Worked example: change in volume per atom, distance to the site's neighbours, substitution energy and density of states near the Fermi level of niobium-doped crystals

The change in volume per atom, distance to the site's neighbours, substitution energy and density of states near the Fermi level of 7 niobium-doped crystals appear in the table that follows. They come from calculations with PBEsol, carried out in Quantum ESPRESSO 7.5.

| crystal | crystal structure | defect | change in volume (%) | mean distance to neighbours (Å) | substitution energy (eV) | DOS within 0.4 eV of the Fermi level (states/eV per atom) |
|---|---|---|---|---|---|---|
| ZrV2 | cubic Laves | Nb-doped, cell of 24 atoms | -0.972 | 3.00 | -0.2 | 1.72 |
| HfMo2 | cubic Laves | Nb-doped, cell of 24 atoms | -0.495 | 3.13 | 0.7 | 0.58 |
| ZrHf | WC type | Nb-doped, +2% biaxial strain in the (0001) plane, cell of 36 atoms | -0.382 | 3.14 | 0.7 | 1.00 |
| W | bcc | Nb-doped, cell of 32 atoms | 0.327 | 2.75 | -0.3 | 0.45 |
| WMo2 | I4/mmm | Nb-doped, cell of 27 atoms | 0.402 | 2.73 | -0.4 | 0.58 |
| TiAu2 | I4/mmm | Nb-doped, cell of 27 atoms | 0.467 | 2.82 | 1.2 | 0.71 |
| IrRuO4 | Cmmm | Nb-doped, cell of 24 atoms | 1.674 | 1.98 | -5.1 | 0.52 |

- Crystals with a higher substitution energy tend, on the whole, to have a larger distance to the site's neighbours as well.
- Compare Nb-doped TiAu2 with Nb-doped HfMo2: Nb-doped TiAu2 has the higher substitution energy, 1.2 eV as against 0.7 eV, and yet its distance to the site's neighbours (2.82 Å) is smaller than that of Nb-doped HfMo2 (3.13 Å).
- Of all the crystals listed, Nb-doped ZrHf has the largest distance to the site's neighbours (3.14 Å) and Nb-doped IrRuO4 the smallest (1.98 Å).

Defect energies here refer to neutral defects, with atoms exchanged with the pure elements.